### Longitudinal speed of sound, Poisson's ratio, bulk modulus and mean nearest-neighbour distance of crystals of three elements

Listed below are 15 crystals of three elements together with their longitudinal speed of sound, Poisson's ratio, bulk modulus and mean nearest-neighbour distance. All values were obtained from SevenNet-l3i5 calculations performed in SevenNet.

```
crystal	structure	longitudinal speed of sound (km/s)	Poisson's ratio	bulk modulus (GPa)	mean nearest-neighbour distance (Å)
La9Pd2Pt4	P1	2.55	0.44	50	2.99
BaTiSe3	P3m1	3.46	0.41	48	2.76
Al5Ga3Au4	P-43m	3.54	0.43	87	2.64
Mn3Zn4Pt	Cmmm	3.79	0.36	94	2.65
Zn3TeSe2	Imm2	3.88	0.33	52	2.52
Si5Ge3Sn4	Cm	4.44	0.33	55	2.50
HfWC	P3m1	4.94	0.35	246	2.16
V3Mn3Sn2	Amm2	5.03	0.37	144	2.48
TiWC	P3m1	5.62	0.34	226	2.11
ScInO3	R-3c	6.10	0.33	132	2.08
Ti3NbO8	C222	6.98	0.39	154	1.97
Si2CO6	C2	7.38	0.17	72	1.49
Ti7NiSi8	Pm	7.49	0.30	154	2.46
TiSnC2	R-3m	7.59	0.27	226	2.26
Al3P3N8	P-6	9.95	0.30	190	1.68
```

Within the table, the longitudinal speed of sound is highest for Al3P3N8, at 9.95 km/s, and lowest for La9Pd2Pt4, at 2.55 km/s. Crystals with a larger mean nearest-neighbour distance tend to have a lower longitudinal speed of sound, although the relation is not strict. One case that departs from this is Ti7NiSi8, whose mean nearest-neighbour distance of 2.46 Å exceeds the 2.11 Å of TiWC, while its longitudinal speed of sound of 7.49 km/s is higher than the 5.62 km/s of TiWC. Another exception is found for TiSnC2 and ScInO3. Of the two, TiSnC2 has the larger mean nearest-neighbour distance, at 2.26 Å against 2.08 Å, while its longitudinal speed of sound (7.59 km/s) is higher than that of ScInO3 (6.10 km/s). A similar mean nearest-neighbour distance does not imply a similar longitudinal speed of sound: Si5Ge3Sn4 (2.50 Å, 4.44 km/s) and Ti7NiSi8 (2.46 Å, 7.49 km/s) are an example.